**Formation energy and effective electron mass for a set of crystals of space group Fmm2**

For 13 crystals of space group Fmm2, the formation energy and effective electron mass were calculated with r2SCAN using VASP. The results are collected in the following table.

```
crystal       formation energy (eV/atom)  electron mass (mₑ)
Ba3Ti2O7                          -3.367                1.02
ZrSi3O8                           -3.121                0.74
Si3SnO8                           -2.600                0.86
Si3CO8                            -2.420                0.63
Sc7AlN8                           -1.982                0.45
Cs2PtI3F3                         -1.666                0.29
Cs2Tl2Br3Cl3                      -1.475                0.28
Cs2PtH3F3                         -1.468                1.66
Cs2AgAuBr5Cl                      -1.216                0.34
Mg2Pb2Te3Se                       -0.700                0.42
Al8SbAs4PN2                       -0.557                0.17
Tl4Se3S                           -0.359                0.24
Tl4SeS3                           -0.336                0.29
```

On the whole, the effective electron mass is smaller where the formation energy is higher, though the tendency is not strict. The tendency does not hold for Cs2PtH3F3 and Si3CO8. Although the formation energy of Cs2PtH3F3 is higher (-1.468 eV/atom, compared with -2.420 eV/atom), its effective electron mass of 1.66 mₑ is larger than the 0.63 mₑ of Si3CO8. The formation energy ranges from -3.367 eV/atom for Ba3Ti2O7 to -0.336 eV/atom for Tl4SeS3. The 4 crystals that contain oxygen have a mean formation energy of -2.877 eV/atom, the remaining ones a mean of -1.084 eV/atom. With values of -1.475 eV/atom and -1.468 eV/atom, Cs2Tl2Br3Cl3 and Cs2PtH3F3 hardly differ in formation energy. Their effective electron mass, however, is 0.28 mₑ and 1.66 mₑ respectively.